Substitution energy, change in volume per atom and distance to the site's neighbours of oxygen-doped crystals

8 oxygen-doped crystals were calculated with SevenNet-l3i5 in SevenNet. The table gives their substitution energy, change in volume per atom and distance to the site's neighbours.

| crystal | crystal structure | defect | substitution energy (eV) | change in volume (%) | mean distance to neighbours (Å) |
|---|---|---|---|---|---|
| AlF3 | R-3c | O-doped, cell of 32 atoms | 3.7 | 0.51 | 1.8401 |
| TiH2 | fluorite | O-doped, cell of 24 atoms | −3.1 | 2.43 | 1.9936 |
| TiN | rock salt | O-doped, cell of 32 atoms | −1.3 | 0.34 | 2.2118 |
| ScN | P6_3/mmc | O-doped, cell of 32 atoms | −3.2 | −0.04 | 2.2230 |
| Nb4N5 | I4/m | O-doped, cell of 36 atoms | −1.6 | 0.45 | 2.2876 |
| Ta2CN | Cmc2_1 | O-doped, cell of 32 atoms | −1.0 | 0.02 | 2.3147 |
| HfTa3C4 | Pm-3m | O-doped, cell of 32 atoms | −1.8 | −0.10 | 2.3409 |
| Hf2S | P6_3/mmc | O-doped, cell of 24 atoms | −0.3 | −1.36 | 2.4960 |

The change in volume per atom ranges from −1.36 % for O-doped Hf2S to 2.43 % for O-doped TiH2. As a rule, the entries with larger changes in volume per atom show smaller distances to the site's neighbours. Compare O-doped TiH2 with O-doped AlF3: change in volume per atom 2.43 % and 0.51 %, distance to the site's neighbours 1.9936 Å and 1.8401 Å. Here the larger change in volume per atom comes with the larger distance to the site's neighbours.

All defects are taken as neutral, and the energies refer to atoms exchanged with the pure elements.